**Sheets that contain lead, calculated band gap, layer spacing and mean nearest-neighbour distance**

The table lists band gap, layer spacing and mean nearest-neighbour distance for 9 sheets that contain lead, calculated with LDA in SIESTA.

| crystal | form | band gap (eV) | layer spacing (Å) | mean nearest-neighbour distance (Å) |
|---|---|---|---|---|
| CdPbTe2 | 2 layers | 0.672 | 8.173 | 2.8450 |
| PbSeO3 | 2 layers | 2.992 | 4.099 | 1.8813 |
| SnPb2O3 | 2 layers | 1.073 | 4.830 | 2.2485 |
| PbSe | 3 layers | 0.888 | 5.854 | 2.8270 |
| PbI2 | turned 180°, I over a deeper I | 2.359 | 6.846 | 3.1921 |
| PbBi2Te4 | 2 layers | 0.566 | 13.766 | 3.1098 |
| Sn3PbO4 | 2 layers | 0.924 | 4.765 | 2.2178 |
| MgPbO2 | 2 layers | 2.204 | 4.245 | 2.0857 |
| PbF4 | 2 layers | 1.920 | 3.716 | 2.0522 |

The layer spacing is mostly larger where the mean nearest-neighbour distance is larger. Compare PbI2 with CdPbTe2. With 3.1921 Å, PbI2 has the larger mean nearest-neighbour distance (against 2.8450 Å), yet its layer spacing of 6.846 Å is smaller than the 8.173 Å of CdPbTe2. Mean nearest-neighbour distance ranges from 1.8813 Å for PbSeO3 to 3.1921 Å for PbI2.